## Calculated formation energy, density of states near the Fermi level and density of crystals that contain tantalum

For each of the 15 crystals that contain tantalum below, the formation energy, density of states near the Fermi level and density were calculated with PBE, using the unnamed code. It should be borne in mind that such calculations do not establish whether all of these crystals can be made. Some are only on paper.

```
crystal     structure  formation energy (eV/atom)  DOS within 0.2 eV of the Fermi level (states/eV per atom)  density (g/cm³)
Ti4TaCN4         Imm2                      −1.420                                                        0.4            7.346
TaNbWSi6           P2                      −0.437                                                        0.3            8.066
LiErTa       P6_3/mmc                       0.462                                                        2.4            9.344
TaNb3C3           R3m                      −0.597                                                        0.3            9.407
TaVMoC3          P3m1                      −0.334                                                        0.6            9.841
TaWO4            Cmmm                      −2.171                                                        0.5           10.213
HfTa2Nb2C5        R3m                      −0.720                                                        0.3           11.370
HfTa2Nb2N5       I4mm                      −1.082                                                        0.4           11.975
TaNbN          P4/nmm                      −0.688                                                        0.6           12.033
Ta2MnFe        P4/mmm                      −0.215                                                        0.7           13.676
HfTaCN            R3m                      −1.107                                                        0.3           13.842
HfTa3C4         Pm-3m                      −0.754                                                        0.3           13.898
HfTaN2          P-3m1                      −1.055                                                        0.4           13.963
TaPt2Si        Pmc2_1                      −0.590                                                        0.5           15.590
Ta4Fe2IrOs       R-3m                      −0.261                                                        0.8           16.205
```

The density of states near the Fermi level and the density do not appear to be related in any consistent way here. In terms of density, Ta4Fe2IrOs comes top with 16.205 g/cm³ and Ti4TaCN4 bottom with 7.346 g/cm³.